**Calculated Fermi velocity and density of states near the Fermi level of crystals that contain fluorine**

The table lists Fermi velocity and density of states near the Fermi level for 6 crystals that contain fluorine. All values were calculated with PBE+D3(BJ) in CP2K 2026.2.

| crystal | mean Fermi velocity (×10⁵ m/s) | DOS within 0.2 eV of the Fermi level (states/eV per atom) |
|---|---|---|
| AgF2 (fluorite) | 1.0 | 2.073 |
| Hg2NF (R3m) | 2.8 | 0.295 |
| Hg2PF (R3m) | 5.2 | 0.214 |
| Hg2AsF (P3m1) | 6.2 | 0.305 |
| CuPbPF (P4/mmm) | 10.3 | 0.198 |
| CuGePF (P4/mmm) | 10.8 | 0.164 |

The Fermi velocity ranges from 1.0 ×10⁵ m/s for AgF2 to 10.8 ×10⁵ m/s for CuGePF. A higher Fermi velocity goes with a lower density of states near the Fermi level in most cases here. One exception is Hg2AsF against Hg2NF. Hg2AsF has the higher Fermi velocity (6.2 ×10⁵ m/s against 2.8 ×10⁵ m/s), but its density of states near the Fermi level is higher: 0.305 states/eV per atom against 0.295 states/eV per atom. Of these crystals, 3 contain phosphorus. Their mean Fermi velocity is 8.8 ×10⁵ m/s, against 3.3 ×10⁵ m/s for the others.